### Crystals that contain sulfur, calculated densities of states near the Fermi level

This memo covers 9 crystals that contain sulfur. Their densities of states near the Fermi level were calculated with CP2K using PBE, and the results are tabulated below. Relaxed structures from rev-vdW-DF2 served as the starting point for these calculations. The mean atomic mass is not a calculated result: it follows directly from the chemical formula.

```
crystal           DOS within 0.2 eV of the Fermi level (states/eV per atom)  mean atomic mass (u)
CrSbS3 (P3m1)                                                          0.43                 53.99
CoSBr (Pmmn)                                                           0.26                 56.97
NbMoSeS3 (P3m1)                                                        0.46                 60.67
NiSBr (Pmmn)                                                           0.56                 56.89
WSnTe2S2 (P3m1)                                                        0.56                103.64
Nb2TeSeS2 (P3m1)                                                       0.91                 76.08
ZrPtTe2S2 (Pm)                                                         0.19                100.94
TaMoS4 (P-6m2)                                                         0.39                 67.52
ReSnSe2S2 (P3m1)                                                       0.40                 87.83
```

The mean atomic mass shows no clear dependence on the density of states near the Fermi level in these results. Nb2TeSeS2 shows the highest density of states near the Fermi level in the table, at 0.91 states/eV per atom, whilst ZrPtTe2S2 shows the lowest, at 0.19 states/eV per atom. Averaged over the 3 crystals that contain selenium, the density of states near the Fermi level is 0.59 states/eV per atom. For the others the mean is 0.40 states/eV per atom.